The following table gives calculated values of electron affinity and net spin moment per atom for 7 films that contain vanadium. All calculations used PBEsol and were run in the unnamed code.

| crystal | crystal structure | film | electron affinity (eV) | net moment per atom (μB) |
|---|---|---|---|---|
| Hf2VSi3C6(11-20) | – | 10 Å, V at the surface | 4.37 | 0.081 |
| V2CuO6(100) | P-1 | 3.5 Å | 5.99 | 0.111 |
| HfVO4(100) | P2_1 | 4.8 Å | 4.89 | 0.167 |
| MgVO3(010) | Cmcm | 20.3 Å | 3.82 | 0.200 |
| Li2VAlO4(100) | Pmmn | 6.1 Å | 2.41 | 0.250 |
| NbVO4(010) | P2_1/c | 4.7 Å | 5.02 | 0.333 |
| V2Mn2O7(110) | C2/m | 10.0 Å | 4.92 | 0.909 |

No clear trend connects the net spin moment per atom with the electron affinity for these crystals. The largest net spin moment per atom in the table belongs to V2Mn2O7(110), with 0.909 μB. The smallest belongs to Hf2VSi3C6(11-20), with 0.081 μB.